**Calculated formation energy, density and mean nearest-neighbour distance of crystals that contain silicon**

The table reports formation energy, density and mean nearest-neighbour distance for 11 crystals that contain silicon. These values were not measured but calculated, with MACE-MPA-0 in MACE 0.3.16. Unlike the other quantities, the mean atomic mass was not calculated but derived from the formula.

```
crystal               formation energy (eV/atom)  mean atomic mass (u)  density (g/cm³)  mean nearest-neighbour distance (Å)
Al2Si2O7 (C2/c)                          -3.0536                    20            3.081                               1.6575
ZrSi3O8 (R3m)                            -2.9625                    25            2.073                               1.6480
Zr3Si2GeN8 (Pm)                          -0.9526                    37            4.367                               1.8626
Li2HgSiTeSe3 (P1)                        -0.6514                    76            4.715                               2.4547
Al3CoNi4Si2 (Amm2)                       -0.5522                    43            6.226                               2.4118
TaSi (Pnma)                              -0.4416                   105           11.527                               2.4934
Ti2CoWSi4 (Pm)                           -0.4361                    56            6.842                               2.3934
Ba2SrSi6 (C2/m)                          -0.3530                    59            3.941                               2.7021
Fe3Co4Ni2Si3 (P-3m1)                     -0.3160                    50            7.497                               2.4165
MnSi2 (I4/mcm)                           -0.2422                    37            4.849                               2.4337
WSiGe (C2/m)                             -0.1517                    95           10.978                               2.6274
```

Values of the mean nearest-neighbour distance range from 1.6480 Å for ZrSi3O8 to 2.7021 Å for Ba2SrSi6. In most cases, the mean nearest-neighbour distance is larger where the mean atomic mass is higher.

One deviation is seen for Ti2CoWSi4 compared with MnSi2: the mean atomic mass is higher for Ti2CoWSi4 (56 u) than for MnSi2 (37 u), whereas the mean nearest-neighbour distance of Ti2CoWSi4 (2.3934 Å) is smaller than that of MnSi2 (2.4337 Å). The tendency is also broken by TaSi and Ba2SrSi6. The mean atomic mass of TaSi (105 u) is higher than that of Ba2SrSi6 (59 u), but the mean nearest-neighbour distance of TaSi (2.4934 Å) is smaller than the 2.7021 Å reported for Ba2SrSi6.